## Point defects in crystals that contain oxygen compared by maximum gap near the Fermi level and change in volume per atom

Each row is one of 14 point defects in crystals that contain oxygen. The columns give maximum gap near the Fermi level and change in volume per atom. Every value was calculated with r2SCAN, using VASP.

<table>
<tr><th>crystal</th><th>crystal structure</th><th>defect</th><th>max. gap near the Fermi level (eV)</th><th>change in volume (%)</th></tr>
<tr><td>Na4FeO4</td><td>P-1</td><td>6.25% Mg</td><td>0.585</td><td>-1.124</td></tr>
<tr><td>Hf2N2O</td><td>C2/m</td><td>8.33% C</td><td>0.966</td><td>0.692</td></tr>
<tr><td>PbTiO3</td><td>P4mm</td><td>16.7% Ga</td><td>1.093</td><td>1.243</td></tr>
<tr><td>Y2TeO2</td><td>I4/mmm</td><td>25% Pb</td><td>1.537</td><td>8.142</td></tr>
<tr><td>ScTaO4</td><td>P2_1</td><td>6.25% N</td><td>2.006</td><td>1.000</td></tr>
<tr><td>ZrO2</td><td>Pca2_1</td><td>6.25% N</td><td>2.162</td><td>0.684</td></tr>
<tr><td>HfTiO4</td><td>Pmma</td><td>Nb-doped, cell of 24 atoms</td><td>2.454</td><td>1.827</td></tr>
<tr><td>BaSrTi2O6</td><td>Amm2</td><td>16.7% F</td><td>2.507</td><td>2.086</td></tr>
<tr><td>Y2Ti2O7</td><td>Fd-3m</td><td>S-doped, cell of 44 atoms</td><td>3.414</td><td>5.422</td></tr>
<tr><td>MgO</td><td>rock salt</td><td>Cu-doped, cell of 32 atoms</td><td>3.602</td><td>0.169</td></tr>
<tr><td>LuAl2BiO6</td><td>R3</td><td>Sc-doped, cell of 40 atoms</td><td>3.876</td><td>-1.351</td></tr>
<tr><td>CaTaAlO5</td><td>C2/c</td><td>Ge-doped, cell of 32 atoms</td><td>4.297</td><td>0.710</td></tr>
<tr><td>Si3GeO8</td><td>Immm</td><td>Ga-doped, cell of 36 atoms</td><td>4.591</td><td>2.319</td></tr>
<tr><td>Na2MoO4</td><td>spinel</td><td>W-doped, cell of 28 atoms</td><td>4.837</td><td>0.263</td></tr>
</table>

The maximum gap near the Fermi level spans from 0.585 eV for Na4FeO4 with 6.25% Mg to 4.837 eV for W-doped Na2MoO4. In this set, the maximum gap near the Fermi level does not follow the change in volume per atom in any clear way.